### Density of states near the Fermi level and outward shift of the neighbours of vanadium vacancies

The table collects r2SCAN results from the unnamed code for the density of states near the Fermi level and outward shift of the neighbours of 13 vanadium vacancies.

\begin{tabular}{lrrrr}
\hline
crystal & crystal structure & defect & DOS within 0.4 eV of the Fermi level (states/eV per atom) & mean outward shift of neighbours (Å) \\
\hline
Ta2VN3 & P3 & V vacancy (3-fold site), cell of 35 atoms & 0.240 & 0.06 \\
TaNbVN3 & P-6 & V vacancy, cell of 35 atoms & 0.242 & 0.08 \\
Ta2VB6 & R-3m & V vacancy, cell of 35 atoms & 0.317 & -0.03 \\
VSi2 & P6\_422 & V vacancy, cell of 26 atoms & 0.400 & -0.03 \\
Ta3V3B4 & P2/m & V vacancy (6-fold site), cell of 29 atoms & 0.428 & 0.08 \\
V5Ga2C3 & R-3m & V vacancy (site 3 of 3), cell of 39 atoms & 0.467 & -0.01 \\
ZrVP & Pnma & V vacancy, cell of 23 atoms & 0.483 & 0.01 \\
V3Mo5 & Im-3m & V vacancy, cell of 31 atoms & 0.733 & -0.05 \\
V5P3N & P6\_3/mcm & V vacancy (8-fold site), cell of 35 atoms & 0.754 & -0.08 \\
VNi2 & Immm & V vacancy, cell of 26 atoms & 0.916 & -0.04 \\
V4W3 & I4/mmm & V vacancy (site 2 of 2), cell of 34 atoms & 1.011 & -0.07 \\
TaV2 & cubic Laves & V vacancy, cell of 23 atoms & 1.132 & -0.14 \\
V15Ru & Pm-3m & V vacancy (site 1 of 4), cell of 31 atoms & 1.301 & -0.18 \\
\hline
\end{tabular}

The density of states near the Fermi level and the outward shift of the neighbours run in opposite directions, with a higher density of states near the Fermi level generally going with a smaller outward shift of the neighbours. The V vacancy in ZrVP departs from this trend: its density of states near the Fermi level is higher than that of the V vacancy in Ta2VB6 (0.483 states/eV per atom against 0.317 states/eV per atom), yet its outward shift of the neighbours is larger (0.01 Å against -0.03 Å).